## Density of states near the Fermi level, minimum optical phonon frequency and maximum zone-centre phonon frequency without LO shift of crystals that contain niobium

For this exercise we take 11 crystals that contain niobium and tabulate their density of states near the Fermi level, minimum optical phonon frequency and maximum zone-centre phonon frequency without LO shift, values that were calculated with PBE using GPAW 26.7.0.

```
crystal,DOS within 0.2 eV of the Fermi level (states/eV per atom),min. optical phonon at Γ (cm⁻¹),"max. phonon at Γ, no LO shift (cm⁻¹)"
TaNbP2 (Imm2),0.18,157.0,391
TiNbP2 (Imm2),0.97,173.4,373
NbAlCo2 (P4/mmm),0.74,161.5,338
TiNbRu2 (P4/mmm),0.80,133.6,288
NbCo3 (Cu3Au type),1.01,185.1,256
NbMn (R-3m),0.99,146.9,233
TaNbW2 (P4/mmm),0.69,137.1,232
NbV (Cmmm),1.64,143.2,224
TaNb (P4/mmm),1.20,115.5,182
TaNb (Cmmm),1.44,112.2,164
TaNb (Cmme),1.44,67.1,163
```

Of all the crystals in the table, NbV has the highest density of states near the Fermi level, 1.64 states/eV per atom, and TaNbP2 the lowest, 0.18 states/eV per atom. Broadly speaking, the crystals with a higher maximum zone-centre phonon frequency without LO shift are those with a lower density of states near the Fermi level, though the link is a tendency rather than a rule. TiNbP2 and TaNbW2 go against this tendency. TiNbP2 has the higher maximum zone-centre phonon frequency without LO shift (373 cm⁻¹ against 232 cm⁻¹), yet its density of states near the Fermi level is higher: 0.97 states/eV per atom against 0.69 states/eV per atom.